**Point defects in crystals that contain antimony, with calculated maximum gap near the Fermi level, maximum atomic spin moment and distance to the site's neighbours**

Calculations with r2SCAN in the unnamed code gave the maximum gap near the Fermi level, maximum atomic spin moment and distance to the site's neighbours of 6 point defects in crystals that contain antimony, which are collected in the table.

| crystal | crystal structure | defect | max. gap near the Fermi level (eV) | max. spin moment of an atom (μB) | mean distance to neighbours (Å) |
|---|---|---|---|---|---|
| InSb | zinc blende | 6.25% Gd | 0.266 | 7.13 | 3.00 |
| ScSbO4 | I-4 | 6.25% F | 1.815 | 0.22 | 2.15 |
| GaAlSb2 | R3m | Ti-doped, cell of 28 atoms | 0.381 | 0.88 | 2.72 |
| MnSb2F12 | – | 16.7% Sn, sheet | 2.991 | 4.20 | 1.99 |
| GaSb | zinc blende | 6.25% Ta | 0.447 | 1.21 | 2.73 |
| SrCaSb | I4/mmm | Sn-doped, cell of 30 atoms | 0.206 | 0.03 | 3.39 |

In general, the maximum gap near the Fermi level is smaller where the distance to the site's neighbours is larger. An exception is found in GaSb with 6.25% Ta and Ti-doped GaAlSb2: the distance to the site's neighbours of GaSb with 6.25% Ta is larger (2.73 Å against 2.72 Å), but its maximum gap near the Fermi level of 0.447 eV is larger than the 0.381 eV of Ti-doped GaAlSb2. The largest distance to the site's neighbours in the table is that of Sn-doped SrCaSb, at 3.39 Å, and the smallest is that of MnSb2F12 with 16.7% Sn, at 1.99 Å.